Crystals of space group P31m that contain sulfur compared by lattice parameter c, density and band gap

For 9 crystals of space group P31m that contain sulfur, the table gives the lattice parameter c, density and band gap that r2SCAN calculations in the unnamed code yield.

| crystal | c (Å) | density (g/cm³) | band gap (eV) |
|---|---|---|---|
| Cd6Te3SeS2 | 7.25 | 5.409 | 0.5 |
| Mg3Zn2CdSe3S3 | 6.59 | 3.791 | 2.4 |
| Zn3Cd3TeSe3S2 | 6.85 | 5.227 | 1.4 |
| Zn2CdHg3Se3S3 | 6.78 | 6.448 | 0.5 |
| Cd5HgSeS5 | 6.83 | 5.322 | 1.2 |
| Zn6Te3SeS2 | 6.74 | 5.186 | 0.8 |
| MgZn5Te3S3 | 6.77 | 4.666 | 0.7 |
| Hg6Te3SeS2 | 7.30 | 7.650 | 0.0 |
| MgCd5SeS5 | 6.78 | 4.484 | 1.8 |

The density and the band gap tend to move in opposite directions: a higher density usually comes with a smaller band gap. Zn3Cd3TeSe3S2 runs against this tendency: its density is higher than that of MgZn5Te3S3 (5.227 g/cm³ against 4.666 g/cm³), yet its band gap is larger (1.4 eV against 0.7 eV).